For 11 crystals of space group Pmn2_1 that contain oxygen we calculated the lattice parameter c, density and volume per atom with rigid-ion Morse, using LAMMPS 22 Jul 2025, and the results are collected in the following table. Note for the mean atomic mass: it comes from the formula alone, not from the calculations.

| crystal | c (Å) | density (g/cm³) | volume per atom (Å³) | mean atomic mass (u) |
|---|---|---|---|---|
| TiSiO4 | 4.39 | 4.1 | 9.37 | 23.3 |
| SiGeO4 | 4.34 | 5.1 | 8.87 | 27.5 |
| ZrSiO4 | 4.48 | 4.8 | 10.60 | 30.6 |
| TiGeO4 | 4.50 | 5.1 | 9.92 | 30.7 |
| SnSiO4 | 4.45 | 5.8 | 10.13 | 35.1 |
| MgZn3O4 | 5.10 | 5.0 | 11.74 | 35.6 |
| ZrGeO4 | 4.61 | 5.7 | 11.08 | 38.0 |
| TiSnO4 | 4.66 | 5.7 | 11.21 | 38.4 |
| GeSnO4 | 4.57 | 6.6 | 10.64 | 42.6 |
| ZrSnO4 | 4.81 | 6.1 | 12.39 | 45.7 |
| BaSrZr2O6 | 5.90 | 5.8 | 14.52 | 50.3 |

Crystals with a larger volume per atom mostly have a larger lattice parameter c as well. The tendency does not hold everywhere. Compare ZrSiO4 and TiGeO4: the volume per atom is 10.60 Å³ for ZrSiO4 and 9.92 Å³ for TiGeO4, while the lattice parameter c is 4.48 Å for ZrSiO4 and 4.50 Å for TiGeO4, so the lattice parameter c of ZrSiO4 is smaller. Replacing one element by heavier members of its group, TiSiO4 9.37 Å³, TiGeO4 9.92 Å³, TiSnO4 11.21 Å³, raises the volume per atom each time.